**Young's modulus and isotopically pure lattice thermal conductivity at 300 K of crystals that contain aluminium**

Here are Young's modulus and isotopically pure lattice thermal conductivity at 300 K for 8 crystals that contain aluminium. All values come from PBEsol calculations run in VASP.

| crystal | Young's modulus (GPa) | lattice thermal conductivity at 300 K, single isotopes (W/(m K)) |
|---|---|---|
| AlBAsN (R3m) | 253 | 136 |
| AlGa2As2P (P3m1) | 111 | 31 |
| LiAlGeO4 (I-4) | 87 | 11 |
| AlGa2InP4 (I-42m) | 113 | 37 |
| Al2CdS4 (spinel) | 92 | 8 |
| GaAl3As4 (P-43m) | 102 | 39 |
| MgAl2Se4 (spinel) | 73 | 7 |
| AlB2N3 (I-4m2) | 536 | 208 |

The Young's modulus of AlB2N3 is highest in the table at 536 GPa, while that of MgAl2Se4 is lowest at 73 GPa. Isotopically pure lattice thermal conductivity at 300 K and Young's modulus tend to go up together here: where the isotopically pure lattice thermal conductivity at 300 K is higher, the Young's modulus is mostly higher as well. Compare LiAlGeO4 with Al2CdS4: isotopically pure lattice thermal conductivity at 300 K is 11 W/(m K) and 8 W/(m K), Young's modulus is 87 GPa and 92 GPa. So LiAlGeO4 has the higher isotopically pure lattice thermal conductivity at 300 K but the lower Young's modulus.